# Films with (11-20) faces: calculated mean nearest-neighbour distance, surface energy, band gap and work function

The following table contains calculated values of the mean nearest-neighbour distance, surface energy, band gap and work function for 8 films with (11-20) faces. The calculations were performed in the unnamed plane-wave code with PBE.

```
crystal,crystal structure,film,mean nearest-neighbour distance (Å),surface energy (J/m²),band gap (eV),work function (eV)
ZrHfNbN3(11-20),P3m1,9.6 Å,2.1428,2.34,0.000,3.2
ZrHf(11-20),WC type,9.7 Å,3.0442,1.74,0.000,3.1
Cu3AgPt(11-20),R3m,8.2 Å,2.5300,1.38,0.000,4.5
Al2Tl2CoAu(11-20),R-3m,4.2 Å,2.5134,0.81,0.000,4.2
Ni3CuSn2(11-20),P-6m2,4.3 Å,2.5685,0.78,0.000,4.4
CrNiTe2(11-20),P-3m1,8.0 Å,2.5881,0.45,0.000,4.6
ZnSiSb2(11-20),R3m,6.4 Å,2.5774,0.34,0.000,4.9
Ge3C(11-20),P-6m2,5.5 Å,2.1235,0.17,0.000,4.5
```

The work function tends to decrease as the surface energy increases. Crystals whose surface energy is higher mostly show a smaller work function. One exception is Cu3AgPt(11-20), compared with Ni3CuSn2(11-20). Although the surface energy of Cu3AgPt(11-20) is higher (1.38 J/m² against 0.78 J/m²), its work function (4.5 eV) is larger than that of Ni3CuSn2(11-20) (4.4 eV).